We report here the maximum gap near the Fermi level and change in volume per atom of 11 point defects in crystals that contain oxygen, each calculated with PBE in ABINIT.

```
crystal,crystal structure,defect,max. gap near the Fermi level (eV),change in volume (%)
LiTaO3,R-3,25% W,3.579,-0.773
MgZn3O4,Pm,12.5% N,0.852,-0.217
PbTiO3,P4mm,25% Al,2.556,0.501
SiGe3O8,C2/m,16.7% Ga,2.079,1.169
HfO2,P4_2/nmc,"25% N, +1% biaxial strain in the (001) plane",1.903,1.365
Al2O3,R-3c,"Si-doped, cell of 40 atoms",4.261,1.380
Ba2ZrTiO6,Fm-3m,16.7% N,1.198,2.099
MgAlGaO4,R3m,25% N,1.169,3.420
MgZnO2,P4/mmm,25% In,0.666,7.781
Ba2PbO4,I4/mmm,25% F,0.304,8.599
ZnO,zinc blende,25% Cl,0.290,19.704
```

Of all entries, ZnO with 25% Cl has the largest change in volume per atom (19.704 %) and LiTaO3 with 25% W the smallest (-0.773 %). There is a clear tendency for the change in volume per atom to be smaller in crystals whose maximum gap near the Fermi level is larger.

One departure from this trend involves Si-doped Al2O3 and MgZn3O4 with 12.5% N: although the maximum gap near the Fermi level of Si-doped Al2O3 is larger (4.261 eV versus 0.852 eV), its change in volume per atom, 1.380 %, is larger than that of MgZn3O4 with 12.5% N, -0.217 %. For the 3 entries that contain zinc, the mean change in volume per atom is 9.089 %, against 2.220 % for the others.